## Computed transverse speed of sound and mean nearest-neighbour distance for crystals that contain silicon

For 8 crystals that contain silicon, the transverse speed of sound and mean nearest-neighbour distance were calculated with PBEsol, using GPAW 26.7.0. The results are given in the following table.

```
crystal             transverse speed of sound (km/s)  mean nearest-neighbour distance (Å)
Mg4SiGe (P4/mmm)                               4.104                               2.7436
TaSi2 (P6_222)                                 4.068                               2.5688
Si5Sn (Imm2)                                   3.995                               2.3852
BaSiO3 (Amm2)                                  3.183                               1.8671
SiGe11 (Cm)                                    3.140                               2.4424
BaSi2 (P-3m1)                                  2.951                               2.7023
Ga2CdSiAs4 (I-42m)                             2.690                               2.4238
SiGePb (C2/m)                                  2.126                               2.4993
```

The mean nearest-neighbour distance ranged from 1.8671 Å for BaSiO3 to 2.7436 Å for Mg4SiGe. The mean nearest-neighbour distance did not follow the transverse speed of sound in any recognizable way among these crystals. Although the transverse speed of sound of BaSiO3, 3.183 km/s, was close to that of SiGe11, 3.140 km/s, their mean nearest-neighbour distance differed markedly, at 1.8671 Å and 2.4424 Å.